# Crystals of space group I-42m: density and band gap

This table gives density and band gap for 13 crystals of space group I-42m, all values calculated with r2SCAN-L in VASP 6.6.1.

```
crystal     density (g/cm³)  band gap (eV)
Ga2CdSiAs4             5.09            0.6
Li3PO4                 2.54            6.4
SrLaZr2O6              5.99            0.0
Mg2InCuS4              3.38            1.4
CdAg2GeTe4             5.79            0.0
SrLaNb2O6              6.39            0.0
Li3BiO4                5.16            1.5
Ga2CdGeAs4             5.33            0.2
Ga2CdPbAs4             5.95            0.0
AlCd2AgS4              4.33            1.6
SrLaTi2O6              5.74            0.0
Li3NbO4                3.29            5.4
CdCu2SnSe4             5.62            0.0
```

SrLaNb2O6 has the highest density in the table, at 6.39 g/cm³, and Li3PO4 the lowest, at 2.54 g/cm³. In most cases the band gap is smaller where the density is higher.

Li3BiO4 departs from this: its density is higher than that of Ga2CdSiAs4 (5.16 g/cm³ against 5.09 g/cm³), yet its band gap is larger (1.5 eV against 0.6 eV). The mean density is 3.66 g/cm³ for the 3 crystals that contain lithium and 5.36 g/cm³ for the remainder.